### Crystals of space group Pnma: calculated volume per atom and density

This entry collects volume per atom and density for 14 crystals of space group Pnma. The values come from PBE calculations carried out in VASP. The mean atomic mass given for each crystal follows from its formula alone.

\begin{tabular}{lrrr}
\hline
crystal & volume per atom (Å³) & density (g/cm³) & mean atomic mass (u) \\
\hline
PtGe & 16.88 & 13.2 & 133.9 \\
PbO & 21.01 & 8.8 & 111.6 \\
Nb & 18.34 & 8.4 & 92.9 \\
PdGe & 16.59 & 9.0 & 89.5 \\
BaH & 28.11 & 4.1 & 69.2 \\
BaZrS3 & 25.36 & 4.3 & 64.9 \\
NaRh & 19.80 & 5.3 & 62.9 \\
Cs2ZnH4 & 22.06 & 3.6 & 47.9 \\
NbH & 10.39 & 7.5 & 47.0 \\
PrScO3 & 13.38 & 5.8 & 46.8 \\
PN & 10.21 & 3.7 & 22.5 \\
BeS & 16.13 & 2.1 & 20.5 \\
AlO2 & 9.35 & 3.5 & 19.7 \\
BeH & 6.79 & 1.2 & 5.0 \\
\hline
\end{tabular}

As a rule, though not always, a higher mean atomic mass comes with a larger volume per atom. PtGe does not follow this pattern: its mean atomic mass is higher than that of BaZrS3 (133.9 u against 64.9 u), yet its volume per atom is smaller (16.88 Å³ against 25.36 Å³). PdGe and Cs2ZnH4 also run against the trend: PdGe has the higher mean atomic mass (89.5 u against 47.9 u), yet its volume per atom of 16.59 Å³ is smaller than that of Cs2ZnH4 (22.06 Å³). The volume per atom is largest for BaH, at 28.11 Å³, and smallest for BeH, at 6.79 Å³.